The table below lists the density and volume per atom of 10 crystals that contain tungsten, all calculated with MACE-MPA-0 in MACE.

| crystal | structure | density (g/cm³) | volume per atom (Å³) |
|---|---|---|---|
| Ti4WC5 | R-3m | 7.1 | 10.192 |
| WMo6C7 | P-6m2 | 9.7 | 10.272 |
| TaWMoN3 | R3 | 13.5 | 10.326 |
| WMoC2 | P-3m1 | 12.1 | 10.386 |
| IrWO4 | P2_1/c | 10.5 | 11.628 |
| TaWB2 | R-3m | 13.8 | 11.640 |
| WSiO5 | Amm2 | 5.8 | 12.015 |
| AlNi2W | Heusler | 10.6 | 12.872 |
| WMoO6 | I4/mmm | 5.4 | 14.326 |
| TaWMo2P4 | Pmm2 | 9.8 | 14.457 |

Of all the crystals listed, TaWMo2P4 has the largest volume per atom and Ti4WC5 the smallest volume per atom: 14.457 Å³ and 10.192 Å³, respectively. In this set, knowing the volume per atom doesn't tell you much about the density. Density is the mean atomic mass divided by the volume per atom. With the mass in u and the volume in Å³, multiply by 1.6605 to get g/cm³. Ti4WC5 and TaWMoN3 are practically tied on volume per atom (10.192 Å³ vs. 10.326 Å³), while the density differs clearly (7.1 g/cm³ vs. 13.5 g/cm³). Taking the 3 crystals that contain carbon as one group, their mean volume per atom is 10.283 Å³, while the other crystals average 12.466 Å³.